**Table of crystals that contain oxygen with their band gap and effective electron mass**

The following table collects calculated band gap and effective electron mass for 7 crystals that contain oxygen. We obtain them with rSCAN in GPAW 26.7.0. Before these calculations, the crystal structures were relaxed with PBEsol. We take the mean atomic mass from the chemical formula. No calculation is needed for it.

| crystal | band gap (eV) | mean atomic mass (u) | electron mass (mₑ) |
|---|---|---|---|
| Al2O3 (R-3c) | 7.0 | 20.39 | 0.4 |
| SiO2 (P3_221) | 6.5 | 20.03 | 0.5 |
| CaMgO2 (R-3m) | 5.0 | 24.10 | 0.7 |
| Ca2HfSnO6 (P4/mmm) | 3.7 | 47.34 | 0.3 |
| MgZnO2 (R-3m) | 3.4 | 30.42 | 0.3 |
| ZnGa4CdO8 (F-43m) | 2.6 | 41.76 | 0.2 |
| RhAgO2 (R-3m) | 0.8 | 60.69 | 0.5 |

The smallest band gap belongs to RhAgO2 (0.8 eV), the largest band gap to Al2O3 (7.0 eV). As a rule, the mean atomic mass is lower where the band gap is larger. Al2O3 runs against this tendency: its band gap is larger than that of SiO2 (7.0 eV against 6.5 eV), yet its mean atomic mass is higher (20.39 u against 20.03 u).